Calculated with r2SCAN in VASP 6.6.1, the density and effective electron mass of 17 crystals that contain phosphorus are collected in the table below. The column of mean atomic mass needs no calculation, since it follows from the formula.

| crystal | mean atomic mass (u) | density (g/cm³) | electron mass (mₑ) |
|---|---|---|---|
| Ga4In2SbAs3P2 (P1) | 76 | 5.16 | 0.054 |
| In6P5N (P31m) | 71 | 5.01 | 0.056 |
| In3AsP2 (Cm) | 80 | 5.01 | 0.056 |
| Ga2InAs2P (I-4m2) | 73 | 5.09 | 0.057 |
| AlGa3In6P10 (C2) | 62 | 4.36 | 0.116 |
| MgSnSbP (I2_12_12_1) | 74 | 4.18 | 0.120 |
| B4SbP3 (I-42m) | 32 | 4.11 | 0.302 |
| Al7As5P2 (R3m) | 45 | 3.35 | 0.320 |
| In2BP3 (Imm2) | 56 | 4.57 | 0.339 |
| Mg3AsP (Pmm2) | 36 | 2.61 | 0.368 |
| Al7Sb3P4 (R3m) | 48 | 3.34 | 0.370 |
| K4Ag2AsP (C2/m) | 60 | 3.43 | 0.406 |
| Cu3PS3 (R3c) | 45 | 4.33 | 0.499 |
| Ga3AsP2O12 (C2) | 30 | 3.77 | 0.576 |
| Al2PO5 (P-1) | 21 | 3.52 | 1.461 |
| KInP2S7 (C2) | 40 | 2.59 | 1.557 |
| Y2VPO8 (I-4m2) | 32 | 4.23 | 1.870 |

In general, a larger effective electron mass goes with a lower mean atomic mass in this table. An exception is K4Ag2AsP against B4SbP3: K4Ag2AsP has the larger effective electron mass of the two (0.406 mₑ against 0.302 mₑ), yet its mean atomic mass of 60 u is higher than that of B4SbP3 (32 u).

These results do not show whether each crystal can be made. Some are known only on paper.